## Worked example: lattice parameter a and maximum zone-centre phonon frequency without LO shift of crystals of space group Fmm2 that contain selenium

The table lists the lattice parameter a and maximum zone-centre phonon frequency without LO shift of 6 crystals of space group Fmm2 that contain selenium. All values were calculated with PET-OMat-S in UPET. Whether all of these crystals can be made is not shown by calculations of this kind. Some exist only on paper.

```
crystal       a (Å)  max. phonon at Γ, no LO shift (cm⁻¹)
Ga2Tl2Te3Se  6.8444                                 233.2
Zn2Cd2TeSe3  8.5407                                 187.2
Mg2Zn2TeSe3  8.4411                                 284.4
Zn2Pb2TeSe3  8.5771                                 178.2
Zn2Hg2TeSe3  8.5590                                 188.9
Ga2Au2Te3Se  6.4476                                 269.3
```

Sort the crystals by maximum zone-centre phonon frequency without LO shift. The lattice parameter a then mostly falls. So a higher maximum zone-centre phonon frequency without LO shift tends to mean a smaller lattice parameter a. Mg2Zn2TeSe3 has a higher maximum zone-centre phonon frequency without LO shift than Ga2Tl2Te3Se (284.4 cm⁻¹ against 233.2 cm⁻¹). Yet its lattice parameter a is larger: 8.4411 Å against 6.8444 Å.